Worked example: electron affinity, band gap and surface energy of films with (110) faces

We start from 15 films with (110) faces. For each of them the table gives the electron affinity, band gap and surface energy, calculated at the LDA level with GPAW.

```
crystal        crystal structure    film  electron affinity (eV)  band gap (eV)  surface energy (J/m²)
RbKCl2(110)               P4/mmm  12.5 Å                   1.437          4.825                   0.16
ZnTe(110)            zinc blende   4.2 Å                   3.194          2.281                   0.37
PbTe(110)              rock salt  13.5 Å                   4.291          0.591                   0.43
Sb4Te5Se(110)               C2/m  14.2 Å                   4.768          0.154                   0.44
GaCuSe2(110)               I-42d   5.9 Å                   4.979          0.515                   0.52
GaSb(110)            zinc blende  17.1 Å                   4.097          0.428                   0.67
InAs(110)            zinc blende   6.4 Å                   4.809          0.276                   0.69
SrF2(110)               fluorite  12.0 Å                   1.060          5.760                   0.71
CdF2(110)               fluorite   7.5 Å                   4.793          2.917                   0.74
CaF2(110)               fluorite  20.7 Å                   1.065          5.944                   0.81
AlP(110)             zinc blende   7.7 Å                   4.625          1.295                   1.08
ScInN2(110)               P4/mmm   9.0 Å                   3.925          0.165                   1.19
ZrSiO4(110)             I4_1/amd   7.0 Å                   3.771          4.298                   1.52
MgO(110)             zinc blende   6.4 Å                   2.952          2.943                   1.57
ZrHfO4(110)               I4_1/a   5.3 Å                   2.601          2.793                   2.03
```

Crystals with a larger band gap mostly have a smaller electron affinity, although this is a tendency rather than a strict rule. A counterexample is found in CdF2(110) and ScInN2(110): 2.917 eV against 0.165 eV in band gap, so CdF2(110) has the larger band gap, but 4.793 eV against 3.925 eV in electron affinity, so its electron affinity is larger. No crystal in the table exceeds GaCuSe2(110) in electron affinity (4.979 eV), and none falls below SrF2(110) (1.060 eV).